Calculations were carried out with SIESTA at the vdW-DF-cx level for 11 crystals that contain oxygen. The maximum atomic spin moments obtained are listed below. The calculations were based on structures relaxed in advance with PBE. The mean atomic mass is not a result of the calculations but follows directly from the chemical formula.

| crystal | mean atomic mass (u) | max. spin moment of an atom (μB) |
|---|---|---|
| TiTaO4 (P2_1/c) | 49 | 0.723 |
| SrRuO3 (I4/mcm) | 47 | 1.056 |
| SrRuO3 (Imma) | 47 | 1.230 |
| NaCoO2 (Pmmn) | 28 | 1.557 |
| Na5CoSO2 (P4/mmm) | 26 | 1.698 |
| CaMnO3 (I4/mcm) | 29 | 2.496 |
| CaFeSO (Cmc2_1) | 36 | 2.970 |
| La2MnAlO6 (P4/mmm) | 46 | 3.088 |
| LaMnO3 (cubic perovskite) | 48 | 3.269 |
| ScFe3O6 (R3) | 31 | 3.759 |
| Ba4Nb2AlFeO12 (Amm2) | 50 | 3.898 |

The largest maximum atomic spin moment in the table is found for Ba4Nb2AlFeO12 (3.898 μB), and the smallest for TiTaO4 (0.723 μB). The maximum atomic spin moment and the mean atomic mass appear to be unrelated within this set. When the crystals are divided according to whether they contain iron, mean maximum atomic spin moments of 3.542 μB (for the 3 that do) and 1.890 μB (for the others) are found.